### The electron affinity and band gap of films that contain aluminium

Here we collect calculated values of the electron affinity and band gap for 8 films that contain aluminium. Every value comes from PBEsol calculations run in VASP.

```
crystal,crystal structure,film,electron affinity (eV),band gap (eV)
AlP(11-20),wurtzite,3.9 Å,3.8,2.160
MgAlInO4(11-20),R3m,8.2 Å,3.9,1.896
SrAlGaSe4(101),P4/nbm,12.0 Å,3.9,1.831
AlGa2P2N(11-20),P3m1,7.3 Å,4.2,1.359
Al2In3P5(100),I-4m2,8.1 Å,4.2,1.145
AlIn2Sb3(010),Imm2,13.6 Å,3.9,0.682
Al4AsP3(11-20),R3m,5.9 Å,5.2,0.283
Al2BAsP2(100),Imm2,5.5 Å,5.2,0.176
```

- Of the crystals listed, AlP(11-20) has the largest band gap (2.160 eV) and Al2BAsP2(100) the smallest (0.176 eV).
- There is a tendency, rather than a strict rule, for a larger band gap to accompany a smaller electron affinity.
- The trend does not hold for AlGa2P2N(11-20) and AlIn2Sb3(010). Although the band gap of AlGa2P2N(11-20) is larger (1.359 eV against 0.682 eV), its electron affinity of 4.2 eV is larger than the 3.9 eV of AlIn2Sb3(010).